**Computed values of electronic permittivity, band gap and effective electron mass for crystals of space group C2/m**

The table below lists the electronic permittivity, band gap and effective electron mass of 10 crystals of space group C2/m, as calculated with PBE in the unnamed code. The mean atomic mass is included for reference. It is fixed by the formula and does not come from the calculations.

| crystal | electronic relative permittivity | band gap (eV) | mean atomic mass (u) | electron mass (mₑ) |
|---|---|---|---|---|
| Ba2SiN2Cl2 | 3.5 | 2.691 | 57.4 | 0.518 |
| Sc4GaN5 | 10.3 | 0.469 | 32.0 | 0.311 |
| Sc3In2N5 | 9.7 | 1.600 | 43.5 | 0.567 |
| Sc4Al3InN8 | 8.4 | 1.067 | 30.5 | 0.480 |
| Sc4InN5 | 9.9 | 0.767 | 36.5 | 0.419 |
| Cs2LaYZn2Te6 | 6.3 | 1.526 | 115.8 | 0.354 |
| ScAl3Ga2N6 | 7.1 | 2.786 | 29.1 | 0.517 |
| BaSnP2O8 | 3.0 | 3.690 | 37.2 | 0.685 |
| Sr2SiN2Cl2 | 3.5 | 2.649 | 43.2 | 0.462 |
| Y2Sc3InN6 | 9.8 | 0.733 | 42.6 | 0.338 |

The electronic permittivity ranges from 3.0 for BaSnP2O8 to 10.3 for Sc4GaN5. If the crystals are compared pairwise, the one with the higher electronic permittivity mostly has the smaller band gap. The trend does not hold for ScAl3Ga2N6 and Sr2SiN2Cl2: although ScAl3Ga2N6 has the higher electronic permittivity of the two (7.1 against 3.5), its band gap of 2.786 eV is larger than the 2.649 eV of Sr2SiN2Cl2. If the crystals that contain scandium are taken separately, 6 in number, their mean electronic permittivity is found to be 9.2, compared with 4.1 for the remainder.

Calculations of this kind do not show whether all of these crystals can be made, and some of them exist only on paper.